**The maximum shift of a host atom, defect formation energy, maximum gap near the Fermi level and outward shift of the neighbours of point defects in crystals that contain germanium from calculations**

In this section we compare 8 point defects in crystals that contain germanium. With PBEsol in the unnamed plane-wave code, we calculate their maximum shift of a host atom, defect formation energy, maximum gap near the Fermi level and outward shift of the neighbours, which the table lists.

| crystal | crystal structure | defect | max. shift of a host atom (Å) | defect formation energy (eV) | max. gap near the Fermi level (eV) | mean outward shift of neighbours (Å) |
|---|---|---|---|---|---|---|
| Mg2HfGeO6 | R3 | Ge vacancy, cell of 39 atoms | 0.336 | 10.926 | 3.635 | 0.269 |
| SiGe5N8 | Cc | Ge vacancy (site 3 of 5), cell of 27 atoms | 0.289 | 9.450 | 1.779 | 0.088 |
| Al2Ga2GeO8 | C2/m | O vacancy (next to 2 Al and 1 Ge), cell of 38 atoms | 0.215 | 5.215 | 2.215 | 0.018 |
| Si5GeN8 | R-3m | N vacancy (next to 4 Si), cell of 27 atoms | 0.048 | 5.210 | 1.578 | 0.030 |
| Si6GeSnO16 | C2 | O vacancy (site 3 of 8), cell of 23 atoms | 0.909 | 3.751 | 3.719 | -0.272 |
| ZnCu2GeS4 | I-42m | Ge vacancy, cell of 31 atoms | 0.184 | 3.316 | 0.345 | -0.136 |
| InAgGeSe4 | I-4 | Ag vacancy, cell of 34 atoms | 0.205 | 1.140 | 0.863 | -0.185 |
| CuIrGeS4 | Imma | Cu vacancy, cell of 27 atoms | 0.071 | 1.099 | 0.716 | -0.003 |

Of all the crystals here, the O vacancy in Si6GeSnO16 shows the largest maximum gap near the Fermi level, at 3.719 eV, while the Ge vacancy in ZnCu2GeS4 shows the smallest maximum gap near the Fermi level, at 0.345 eV. Most crystals follow one pattern here: the larger the maximum shift of a host atom, the larger the maximum gap near the Fermi level.

Compared with the N vacancy in Si5GeN8, the Ge vacancy in ZnCu2GeS4 goes against the trend. It has a larger maximum shift of a host atom, 0.184 Å instead of 0.048 Å, and still its maximum gap near the Fermi level of 0.345 eV is smaller than the 1.578 eV of the N vacancy in Si5GeN8. The 3 crystals that contain oxygen have a mean maximum gap near the Fermi level of 3.190 eV, while the others average 1.056 eV.